## Crystals of four elements: minimum optical phonon frequency and Debye temperature

14 crystals of four elements. Columns: minimum optical phonon frequency and Debye temperature. Values calculated with MACE-MPA-0, run in MACE 0.3.16.

```
crystal	structure	min. optical phonon at Γ (cm⁻¹)	elastic Debye temperature (K)
YSc2AlN4	P4/mmm	-280	748.2
Lu2Si3N4O3	P-42_1m	41	532.3
Sr2ScNbO6	Amm2	53	479.7
KNi2Sb2P2	Immm	53	211.3
Al3In3AsP5	Pmm2	54	359.2
La2SiGeO7	Cm	57	343.9
Mg4HfTiO8	C2/m	80	583.6
ZrHf2NiSi4	Pm	86	357.8
ZrTaNb2N4	Cm	98	567.9
Al3NiIrRu	P4mm	98	482.6
Li8ZrSnO8	Amm2	111	517.9
TaW2Si5Ge	Cm	112	547.2
Y2TaNbO8	P2	116	445.4
HfGe2SnO8	I-4	118	472.6
```

Debye temperature and minimum optical phonon frequency show no consistent trend here. Range of minimum optical phonon frequency: from -280 cm⁻¹ for YSc2AlN4 to 118 cm⁻¹ for HfGe2SnO8. The 3 crystals that contain nitrogen average -47 cm⁻¹ in minimum optical phonon frequency. The others average 85 cm⁻¹. The phonon frequencies are tabulated below, with imaginary frequencies written as negative numbers. A structure with one or more of these is not stable in this form.